# Entropy at 298 K, elastic constant C13 and c-axis product of resistivity and mean free path of crystals that contain nickel

The table holds 13 crystals that contain nickel with their entropy at 298 K, elastic constant C13 and c-axis product of resistivity and mean free path, all calculated with PBEsol using VASP.

```
crystal    structure  entropy at 298 K (J/(K·mol of atoms))  C13 (GPa)  c-axis product of resistivity and mean free path (×10⁻¹⁶ Ω m²)
Al2Ni          P-3m1                                   25.7       60.9                                                             8.8
Ni4Mo           I4/m                                   27.9      211.9                                                             8.4
NiBi       NiAs type                                   41.4       83.2                                                            10.7
Al2NiRu       P4/mmm                                   24.6      126.0                                                            17.3
AlNiCu          P3m1                                   29.6       95.6                                                             8.1
ZnNiCu2       P4/mmm                                   30.7      138.7                                                            18.6
AlNi         WC type                                   25.4      106.0                                                             6.3
LaNi2P2       I4/mmm                                   29.9       96.7                                                            12.5
Al3NiRhRu       P4mm                                   24.6      128.8                                                            25.5
HfNiRuSi2      I-4m2                                   27.3      143.7                                                             8.7
HfNi2Si2      I4/mmm                                   26.1      157.0                                                             7.1
CaNi2P2       I4/mmm                                   25.9       85.4                                                             9.7
TiAlNiRu        P4mm                                   26.5      125.0                                                            88.1
```

In these crystals the elastic constant C13 and the entropy at 298 K look unrelated.